### Calculated distance to the site's neighbours and change in volume per atom of point defects in crystals that contain silicon

Calculations with SevenNet-l3i5, performed in SevenNet, provide the distance to the site's neighbours and change in volume per atom of 9 point defects in crystals that contain silicon, which are shown in the table.

| crystal | crystal structure | defect | mean distance to neighbours (Å) | change in volume (%) |
|---|---|---|---|---|
| Si3Ge3N8 | Imm2 | In-doped, cell of 28 atoms | 2.07 | 4.894 |
| CoNi3Si4 | R3 | Pt-doped, cell of 32 atoms | 2.53 | 2.393 |
| WSiGe | Cmmm | 12.5% Sn | 2.74 | 1.944 |
| ZrHfSi2O8 | Cm | 12.5% V | 1.97 | 1.571 |
| PtSi | Pnma | 25% Al | 2.65 | 0.800 |
| Li2Si | R-3m | 25% Ag | 2.88 | 0.297 |
| Si3GeC2 | Imm2 | 10% B | 2.00 | 0.277 |
| ZnSiP2 | P3m1 | 25% Cu | 2.23 | -2.810 |
| ZrSi | Pnma | 12.5% W | 2.70 | -3.582 |

Among the crystals in the table, In-doped Si3Ge3N8 has the largest change in volume per atom, at 4.894 %, and ZrSi with 12.5% W the smallest, at -3.582 %. No clear connection between the change in volume per atom and the distance to the site's neighbours can be seen among these crystals. Of the crystals listed, 3 contain germanium. Their mean change in volume per atom is 2.372 %, while the mean for all others is -0.222 %.